**Calculated maximum zone-centre phonon frequency without LO shift and longitudinal speed of sound for crystals of space group P4/mmm**

Below you'll find maximum zone-centre phonon frequency without LO shift and longitudinal speed of sound for 19 crystals of space group P4/mmm. These are calculated values (MACE-MPA-0, run in MACE).

```
crystal	max. phonon at Γ, no LO shift (cm⁻¹)	longitudinal speed of sound (km/s)
Cs2SnPbCl6	252.96	3.181
NaGdGa6	228.58	3.536
Mn2TeSe	178.76	3.776
CoNiSn4	189.77	3.919
MnCuAg2	188.99	3.968
NaAs	184.28	4.270
Cu5Ag	224.79	4.404
TaAlIr2	307.96	5.154
CuRu	220.16	5.199
Sr2Hf3PbO9	799.84	5.937
TaCo6Mo	240.02	5.957
Fe3Co2Ni	246.90	6.043
GaFe3Co4	274.98	6.439
Li6BrClO2	532.95	6.609
Hf2TaNbC4	660.52	7.099
La3TiAl2O9	666.06	7.367
TaMoC2	425.46	7.396
VMoC2	495.57	8.857
TiNbCN	530.73	8.906
```

Broadly, the crystals with a higher maximum zone-centre phonon frequency without LO shift are the ones with a higher longitudinal speed of sound, though there are exceptions. Sr2Hf3PbO9 doesn't fit that tendency. Its maximum zone-centre phonon frequency without LO shift is higher than that of TaMoC2 (799.84 cm⁻¹ against 425.46 cm⁻¹), yet its longitudinal speed of sound is lower (5.937 km/s against 7.396 km/s). At the top end for maximum zone-centre phonon frequency without LO shift is Sr2Hf3PbO9 with 799.84 cm⁻¹. At the bottom is Mn2TeSe with 178.76 cm⁻¹.